**Calculated effective hole mass, effective electron mass, band gap and density for crystals of space group P3m1 that contain nitrogen**

Below are calculated effective hole mass, effective electron mass, band gap and density for 8 crystals of space group P3m1 that contain nitrogen. Method: PBE, program: VASP.

```
crystal     hole mass (mₑ)  electron mass (mₑ)  band gap (eV)  density (g/cm³)
ScAl3N4              1.379               0.975           3.01              3.3
Al4GaBN6             0.726               0.316           3.42              3.7
Sc3In3B2N8           0.478               0.195           0.40              4.8
Y2GaN3               2.334               0.199           0.56              4.9
Al2In3BN6            0.339               0.115           0.52              5.4
Al4GaInN6            0.771               0.273           1.27              4.5
Y5GaN6               0.293               0.330           0.88              5.0
ScAlGa4N6            0.671               0.211           2.19              5.0
```

The band gap runs from 0.40 eV for Sc3In3B2N8 up to 3.42 eV for Al4GaBN6. Crystals with a larger band gap mostly have a larger effective electron mass as well, though not in every case. This does not hold for ScAlGa4N6 and Y5GaN6, though: the band gap of ScAlGa4N6 is larger (2.19 eV compared with 0.88 eV), yet its effective electron mass is smaller than that of Y5GaN6 (0.211 mₑ compared with 0.330 mₑ). 5 of the crystals contain aluminium. Their band gap averages 2.08 eV, while the others come to 0.61 eV.

Not all of these crystals are necessarily makeable, and these calculations can't settle that. Some exist only on paper.